For 14 crystals that contain gallium, r2SCAN calculations in the unnamed plane-wave code yield the mean nearest-neighbour distance, Young's modulus and elastic constant C13 shown in the table.

| crystal | structure | mean nearest-neighbour distance (Å) | Young's modulus (GPa) | C13 (GPa) |
|---|---|---|---|---|
| MgGa2Te4 | I-4 | 2.66 | 42 | 24.99 |
| GaInO3 | R3c | 1.97 | 213 | 107.99 |
| Al3GaIn2As6 | P3m1 | 2.49 | 95 | 32.21 |
| GaIn2As2P | P3m1 | 2.51 | 87 | 34.66 |
| AlGa2P3 | I-4m2 | 2.36 | 138 | 62.79 |
| GaInN2 | P3m1 | 1.99 | 194 | 96.10 |
| Ga3InO6 | R3 | 1.95 | 235 | 125.50 |
| GaBP2 | P-4m2 | 2.11 | 217 | 69.82 |
| AlGaBN3 | P3m1 | 1.73 | 235 | 105.36 |
| Ga5AsP4 | I-4 | 2.37 | 137 | 58.28 |
| Ga2SbAs | P-4m2 | 2.53 | 98 | 42.55 |
| LuGa2InO6 | P-3m1 | 1.99 | 219 | 149.44 |
| BaGa2 | P4/nmm | 2.95 | 48 | 19.52 |
| Th2GaH4 | I4/mcm | 2.22 | 167 | 56.18 |

BaGa2 has the largest mean nearest-neighbour distance in the table, at 2.95 Å, and AlGaBN3 the smallest, at 1.73 Å. A higher Young's modulus usually goes with a smaller mean nearest-neighbour distance in this set. Compare GaBP2 and GaInN2. The Young's modulus of GaBP2 is higher, 217 GPa against 194 GPa, yet its mean nearest-neighbour distance of 2.11 Å is larger than the 1.99 Å of GaInN2.